## Tabulated maximum atomic spin moments for crystals that contain palladium

In the table that follows, 15 crystals that contain palladium are listed together with their maximum atomic spin moments, as calculated with r2SCAN in VASP. The structures used here had previously been relaxed with LDA. The mean atomic mass given in the table is not a result of the calculations but follows directly from the formula. Calculations of this kind do not show whether all of these crystals can be made, and some of them exist only on paper.

<table>
<tr><th>crystal</th><th>mean atomic mass (u)</th><th>max. spin moment of an atom (μB)</th></tr>
<tr><td>FePd3Pt4 (P-4m2)</td><td>144.4</td><td>3.43</td></tr>
<tr><td>Mn4Hg3Pd (Im-3m)</td><td>116.0</td><td>3.99</td></tr>
<tr><td>CoPd6Si (P4/mmm)</td><td>90.7</td><td>2.32</td></tr>
<tr><td>FePd6Si (P4/mmm)</td><td>90.3</td><td>3.52</td></tr>
<tr><td>CoPd (P-3m1)</td><td>82.7</td><td>2.00</td></tr>
<tr><td>NiPd (R-3m)</td><td>82.6</td><td>0.95</td></tr>
<tr><td>MnPd (CsCl type)</td><td>80.7</td><td>4.04</td></tr>
<tr><td>MnPdGe (P-62m)</td><td>78.0</td><td>3.67</td></tr>
<tr><td>Fe4CoNiPd2 (R3m)</td><td>69.2</td><td>3.14</td></tr>
<tr><td>Fe5Co3Pd2 (P4/mmm)</td><td>66.9</td><td>3.05</td></tr>
<tr><td>Mn4Zn3Pd (Im-3m)</td><td>65.3</td><td>3.71</td></tr>
<tr><td>MnPdSeO (Cm)</td><td>64.1</td><td>3.50</td></tr>
<tr><td>CrPdSeO (Cm)</td><td>63.3</td><td>2.73</td></tr>
<tr><td>Mn4Ni3Pd (Im-3m)</td><td>62.8</td><td>3.78</td></tr>
<tr><td>MnFe2Ni8Pd (Pmmm)</td><td>61.9</td><td>3.56</td></tr>
</table>

At one end of the range lies MnPd, with a maximum atomic spin moment of 4.04 μB, and at the other end lies NiPd, with a maximum atomic spin moment of 0.95 μB. The maximum atomic spin moment and the mean atomic mass do not appear to be related in any clear way for the crystals listed here. The mean maximum atomic spin moment is 3.75 μB among the 7 crystals that contain manganese and 2.64 μB among the remaining ones.